This table holds the defect formation energy and outward shift of the neighbours of 10 niobium vacancies, calculated with PET-OMat-S in UPET.

```
crystal,crystal structure,defect,defect formation energy (eV),mean outward shift of neighbours (Å)
ZrNb2CN2,I4/mmm,"Nb vacancy, cell of 29 atoms",1.71,0.073
HfTaNb4N6,Amm2,"Nb vacancy (site 1 of 4), cell of 23 atoms",2.27,0.077
Nb2SnC,P6_3/mmc,"Nb vacancy, cell of 31 atoms",2.67,0.010
NbAlMoC,P-6m2,"Nb vacancy, cell of 31 atoms",3.11,-0.051
Nb4C3,R-3m,"Nb vacancy (3-fold site), cell of 27 atoms",3.40,-0.007
TaNbP2,Imm2,"Nb vacancy, cell of 35 atoms",3.78,-0.037
NbSi2,P6_222,"Nb vacancy, cell of 26 atoms",4.11,-0.049
Nb2C,CdI2 type,"Nb vacancy, −1% biaxial strain in the (0001) plane, cell of 26 atoms",4.13,0.029
Nb3WSi8,Immm,"Nb vacancy (site 1 of 2), cell of 35 atoms",4.37,-0.013
Li2TaNbO6,R3,"Nb vacancy, cell of 39 atoms",16.44,0.252
```

The defect formation energy and the outward shift of the neighbours do not appear to be related in any clear way here. The defect formation energy ranges from 1.71 eV for the Nb vacancy in ZrNb2CN2 to 16.44 eV for the Nb vacancy in Li2TaNbO6. The defects are neutral, and their energies are for atoms exchanged with the pure elements.